Current results on lattice parameter a, band gap, density and lattice parameter b for crystals of space group Pnma that contain tellurium

In this round I calculated lattice parameter a, band gap, density and lattice parameter b for 7 crystals of space group Pnma that contain tellurium using the unnamed code with PBEsol, and I list the values here.

| crystal | a (Å) | band gap (eV) | density (g/cm³) | b (Å) |
|---|---|---|---|---|
| RbTlTe | 8.10 | 1.137 | 5.671 | 5.110 |
| InTlTe | 6.65 | 0.000 | 8.425 | 5.599 |
| ThTe2 | 8.20 | 0.000 | 8.892 | 4.487 |
| TlAgTe | 8.58 | 0.465 | 9.076 | 4.829 |
| TlHgTe | 7.44 | 0.000 | 10.191 | 4.800 |
| SnTeO4 | 9.16 | 1.493 | 4.894 | 6.068 |
| KTlTe | 7.38 | 0.822 | 5.728 | 5.428 |

On the whole, a lower density is mostly found in the crystals whose band gap is larger. The trend fails for TlAgTe and InTlTe. TlAgTe leads in band gap, 0.465 eV to 0.000 eV, and yet its density of 9.076 g/cm³ is higher than the 8.425 g/cm³ of InTlTe.